**Gap between filled and empty levels, distance to the site's neighbours and substitution energy across arsenic-doped crystals that contain phosphorus**

This page collects 7 arsenic-doped crystals that contain phosphorus together with their gap between filled and empty levels, distance to the site's neighbours and substitution energy, which we calculated with PBEsol using GPAW 26.7.0.

```
crystal  crystal structure                                                             defect  gap between filled and empty levels (eV)  mean distance to neighbours (Å)  substitution energy (eV)
AlGa4P5                R3m                                         As-doped, cell of 30 atoms                                     1.502                             2.44                      0.29
GeP                      –                                  As-doped, sheet, cell of 36 atoms                                     0.034                             2.45                      1.22
CaCd2P2              P-3m1                                         As-doped, cell of 30 atoms                                     0.818                             2.82                      0.05
BPO4                   I-4                                         As-doped, cell of 30 atoms                                     5.379                             1.71                      3.88
AlP                   Imm2  As-doped, −1% biaxial strain in the (110) plane, cell of 32 atoms                                     1.226                             2.43                      0.37
ZnGeP2               I-42d                                         As-doped, cell of 32 atoms                                     1.053                             2.42                      0.22
CdGeP2               I-42d                                         As-doped, cell of 32 atoms                                     0.727                             2.51                      0.13
```

Looking at the gap between filled and empty levels, the values span from 0.034 eV for As-doped GeP to 5.379 eV for As-doped BPO4. Sorting the table by distance to the site's neighbours shows the gap between filled and empty levels mostly falling, so crystals with a larger distance to the site's neighbours usually have a smaller gap between filled and empty levels. As-doped AlGa4P5 and As-doped ZnGeP2 break the pattern: As-doped AlGa4P5 has the larger distance to the site's neighbours of the two (2.44 Å versus 2.42 Å), and still its gap between filled and empty levels (1.502 eV) is larger than that of As-doped ZnGeP2 (1.053 eV). Likewise, As-doped CaCd2P2 has a larger distance to the site's neighbours than As-doped GeP, with 2.82 Å against 2.45 Å, and still its gap between filled and empty levels of 0.818 eV is larger than the 0.034 eV found for As-doped GeP.